Results for crystals that contain magnesium: band gaps

The table lists band gaps for 11 crystals that contain magnesium, calculated with HSE06+D3(BJ) in VASP 6.6.1. The geometries are those relaxed beforehand with r2SCAN. Unlike the other values, the mean atomic mass follows directly from the formula.

```
crystal               mean atomic mass (u)  band gap (eV)
MgZnO2 (R-3m)                        30.42          4.436
MgZn5O6 (C222)                       37.27          2.799
MgHgSe2 (P3m1)                       95.71          1.152
MgZnSiS4 (Imma)                      35.14          1.367
Mg2Pb (antifluorite)                 85.27          0.234
Mg5Zn3Se4S4 (Cm)                     47.61          3.038
MgSnO3 (R32)                         38.20          4.004
MgZnSi2O6 (C2/c)                     24.18          5.978
MgZnGeS4 (Imma)                      41.51          0.914
MgAg2HgAs2S6 (P1)                    65.24          2.391
MgO (zinc blende)                    20.15          5.288
```

Of all entries, MgZnSi2O6 has the largest band gap, 5.978 eV, and Mg2Pb the smallest, 0.234 eV. Across the table, band gaps and mean atomic masses mostly move in opposite directions. Exceptions exist, among them Mg5Zn3Se4S4 and MgZnSiS4. The band gap of Mg5Zn3Se4S4 is larger (3.038 eV versus 1.367 eV), while its mean atomic mass is higher (47.61 u versus 35.14 u).